**Density, longitudinal speed of sound and elastic constant C33 of crystals that contain antimony**

The density, longitudinal speed of sound and elastic constant C33 shown below were computed for 10 crystals that contain antimony using PET-MAD-S 1.6 in UPET 0.3.1. The mean atomic mass simply reflects the formula of each crystal and is not a calculated result.

| crystal | structure | mean atomic mass (u) | density (g/cm³) | longitudinal speed of sound (km/s) | C33 (GPa) |
|---|---|---|---|---|---|
| InCu2Sb | P-6m2 | 90.92 | 8.1 | 3.8 | 138 |
| LiAg4Sb2 | R-3m | 97.42 | 7.9 | 2.7 | 52 |
| Ga4CdSb4Se | R3m | 95.73 | 5.5 | 3.9 | 95 |
| Ga7Sb5As2 | R3m | 89.05 | 5.4 | 4.2 | 112 |
| AlIn2Sb3 | I-4m2 | 103.65 | 5.2 | 3.8 | 64 |
| ZnSiSb2 | I-42d | 84.25 | 5.1 | 4.3 | 83 |
| Li2SbPO6 | R-3 | 26.26 | 5.0 | 8.5 | 312 |
| Al4Ga4Sb7As | R3m | 82.13 | 4.8 | 4.3 | 102 |
| Al5Sb3As2 | I-4m2 | 65.00 | 4.0 | 5.0 | 87 |
| LiSbS3 | R3c | 44.98 | 3.7 | 4.8 | 95 |

The longitudinal speed of sound ranges from 2.7 km/s for LiAg4Sb2 to 8.5 km/s for Li2SbPO6. Crystals with a higher longitudinal speed of sound tend to have a lower mean atomic mass. An example of an exception is provided by Ga4CdSb4Se and InCu2Sb. The longitudinal speed of sound is higher for Ga4CdSb4Se (3.9 km/s) than for InCu2Sb (3.8 km/s), but the mean atomic mass is higher for Ga4CdSb4Se, at 95.73 u against 90.92 u. The calculations leave open whether all of these crystals can be made. Several exist, so far, only on paper.